For 8 crystals of space group Amm2, the density, Young's modulus and Debye temperature were calculated with SevenNet-l3i5, using SevenNet, and are collected in the table below. Of the listed quantities, the mean atomic mass is the one that does not depend on the calculations, since the formula determines it. Some of these crystals exist only on paper, and calculations like these do not show which of them can be made.

```
crystal      mean atomic mass (u)  density (g/cm³)  Young's modulus (GPa)  elastic Debye temperature (K)
Ti3VMn4B4                      38              6.4                 319.78                            680
Lu2AlGaB8                      44              7.4                 258.45                            570
IrWO5                          65              8.0                 173.43                            398
AlFe3Ni3Sb                     62              8.1                 126.68                            344
V3Rh5                          83             10.0                 111.48                            279
Ti2NiPd3Ge3                    77              8.3                  96.71                            277
CsHf2AlS5O                     69              4.8                  78.06                            289
Zn3GaNi3Sb                     70              8.3                  65.11                            233
```

The Debye temperature mostly follows the Young's modulus: crystals with a higher Young's modulus generally show a higher Debye temperature. The trend does not hold for V3Rh5 and CsHf2AlS5O. Although V3Rh5 has the higher Young's modulus, 111.48 GPa compared with 78.06 GPa, its Debye temperature of 279 K is lower than that of CsHf2AlS5O, 289 K. The 3 crystals that contain nickel have a mean Young's modulus of 96.17 GPa. For the others, the mean is 188.24 GPa.